# Point defects in crystals that contain carbon: density of states near the Fermi level and substitution energy

Below are 12 point defects in crystals that contain carbon with their density of states near the Fermi level and substitution energy, all computed at the PBE level using CP2K 2026.2.

```
crystal   crystal structure                                                                 defect  DOS within 0.4 eV of the Fermi level (states/eV per atom)  substitution energy (eV)
NbMoCN                 P3m1                                              B-doped, cell of 36 atoms                                                      0.376                       0.1
TiTa2C3                C2/m  O-doped, −0.75% biaxial strain in the (11-20) plane, cell of 24 atoms                                                      0.313                      −1.8
Ti3NbC4                R-3m                                              N-doped, cell of 32 atoms                                                      0.265                      −1.9
YCI                       –                                      Sc-doped, sheet, cell of 24 atoms                                                      0.260                       0.4
Y2C2IBr                   –                                      Te-doped, sheet, cell of 24 atoms                                                      0.253                       1.7
Ta2Si3C5                R3m                                              N-doped, cell of 30 atoms                                                      0.242                      −1.2
Hf3TiC4                R-3m                                              P-doped, cell of 32 atoms                                                      0.168                       0.3
ZrHf3C4                R-3m                                             Ta-doped, cell of 32 atoms                                                      0.154                       0.3
Si2GeC                 Pmm2                                             Sb-doped, cell of 32 atoms                                                      0.140                       1.6
SnC                    P3m1                                              N-doped, cell of 24 atoms                                                      0.131                      −0.1
SiGe6C                 P3m1                                             Ga-doped, cell of 32 atoms                                                      0.129                       0.2
Si5C                   C2/m                                              P-doped, cell of 36 atoms                                                      0.093                      −1.2
```

Here the density of states near the Fermi level does not follow the substitution energy in any obvious way. Averaged over the 4 entries that contain silicon, the density of states near the Fermi level is 0.151 states/eV per atom. For the rest it is 0.240 states/eV per atom. For the defect energies, atoms are exchanged with the pure elements, and every defect is neutral.